## Data on films with (100) faces that contain germanium: density of states near the Fermi level, mean nearest-neighbour distance and surface energy

This table collects calculated density of states near the Fermi level, mean nearest-neighbour distance and surface energy for 9 films with (100) faces that contain germanium, obtained with PBE as implemented in Quantum ESPRESSO.

| crystal | crystal structure | film | DOS within 0.2 eV of the Fermi level (states/eV per atom) | mean nearest-neighbour distance (Å) | surface energy (J/m²) |
|---|---|---|---|---|---|
| TiTaSi3Ge(100) | C2 | 4.3 Å | 0.495 | 2.536 | 1.5 |
| Nb2GeSe(100) | Imm2 | 3.4 Å | 1.025 | 2.578 | 1.3 |
| PtGe(100) | Pnma | 8.7 Å | 0.452 | 2.503 | 1.3 |
| CoAuGe2(100) | Pmn2_1 | 3.6 Å | 0.604 | 2.357 | 0.8 |
| Pt3Ge2(100) | Cmcm | 5.3 Å | 0.519 | 2.527 | 1.1 |
| Pt2SiGe(100) | Pmma | 9.9 Å | 0.186 | 2.466 | 0.5 |
| Si5Ge3C2(100) | I-4m2 | 5.4 Å | 0.403 | 2.120 | 1.0 |
| MnAlGe(100) | P4/nmm | 9.7 Å | 0.537 | 2.509 | 1.3 |
| NiPtGe2(100) | Pmn2_1 | 7.3 Å | 0.516 | 2.412 | 1.2 |

Where the surface energy is higher, the mean nearest-neighbour distance is in most cases larger too. One case against the tendency: PtGe(100), with a higher surface energy than Pt3Ge2(100) (1.3 J/m² against 1.1 J/m²), has a mean nearest-neighbour distance of 2.503 Å, which is smaller than the 2.527 Å of Pt3Ge2(100). Among these crystals, the largest mean nearest-neighbour distance belongs to Nb2GeSe(100), at 2.578 Å, and the smallest to Si5Ge3C2(100), at 2.120 Å.